Crystals of space group Ama2 that contain arsenic: computed lattice parameter c, lattice parameter b and mean nearest-neighbour distance

For 11 crystals of space group Ama2 that contain arsenic, the lattice parameter c, lattice parameter b and mean nearest-neighbour distance given here come from r2SCAN calculations run in VASP. The formula alone fixes the mean atomic mass, so this column is not a computed result.

```
crystal     c (Å)  b (Å)  mean nearest-neighbour distance (Å)  mean atomic mass (u)
ZnBePb2As4  11.78  8.245                               2.4065                    99
Zn2SnPbAs4  11.88  8.370                               2.5133                    95
Cd2SiSnAs4  11.61  8.503                               2.4482                    84
ZnSnAs2     11.75  8.302                               2.4932                    83
MgZnSn2As4  11.97  8.420                               2.5094                    78
Zn2GeSnAs4  11.55  8.150                               2.4526                    78
Zn2SiSnAs4  11.46  8.099                               2.4098                    72
ZnGeAs2     11.27  8.011                               2.4227                    72
Zn2SiGeAs4  11.14  7.965                               2.3773                    66
MgGa2SiAs4  11.54  8.030                               2.4012                    61
ZnSiAs2     11.04  7.911                               2.3600                    61
```

The lattice parameters c span 11.04 Å (ZnSiAs2) to 11.97 Å (MgZnSn2As4). The lattice parameter c tends to follow the lattice parameter b: a larger lattice parameter b usually comes with a larger lattice parameter c.

Cd2SiSnAs4 and ZnBePb2As4 go against this tendency: Cd2SiSnAs4 has the larger lattice parameter b (8.503 Å against 8.245 Å), yet its lattice parameter c is smaller (11.61 Å against 11.78 Å). Along ZnSiAs2 11.04 Å, ZnGeAs2 11.27 Å, ZnSnAs2 11.75 Å, where only one element changes down its group, the lattice parameter c rises at each step. Averaged over the 6 crystals that contain tin, the lattice parameter c is 11.70 Å, compared with 11.35 Å for the rest.